### Calculated minimum optical phonon frequency and density for crystals of three elements

Listed here are 12 crystals of three elements together with their minimum optical phonon frequency and density. The values come from SevenNet-l3i5 calculations run in SevenNet. The mean atomic mass is not a result of the calculations. It follows directly from the formula.

```
crystal,structure,min. optical phonon at Γ (cm⁻¹),mean atomic mass (u),density (g/cm³)
CoNi2Pt3,C2/m,80.43,127,15.5
PtIrSi2,P2_1/m,22.23,111,12.2
FeW3B8,P3m1,55.04,58,10.7
ZrPd6Mo,Pmm2,71.94,103,10.7
CdAg2Pb,Pmm2,40.09,134,9.9
NiBiO3,cubic perovskite,-179.21,63,9.5
InNiAg,P3m1,-33.00,94,9.2
CoNi2Cu,F-43m,167.32,60,9.1
Co3Pd3Si2,Pmmm,21.96,69,9.0
Cd2SnO4,Pbam,68.72,58,7.3
ScNbO4,Cmmm,-140.93,34,4.5
TiNbAl4,Amm2,158.56,41,4.3
```

Knowing the density of a crystal here says little about its minimum optical phonon frequency. The highest minimum optical phonon frequency in the table belongs to CoNi2Cu, at 167.32 cm⁻¹, and the lowest to NiBiO3, at -179.21 cm⁻¹. Compare CoNi2Cu (density 9.1 g/cm³, minimum optical phonon frequency 167.32 cm⁻¹) with Co3Pd3Si2 (density 9.0 g/cm³, minimum optical phonon frequency 21.96 cm⁻¹): the first property is nearly equal, the second is not. In this table, a negative phonon frequency stands for an imaginary frequency. It means that the structure is not stable in this form.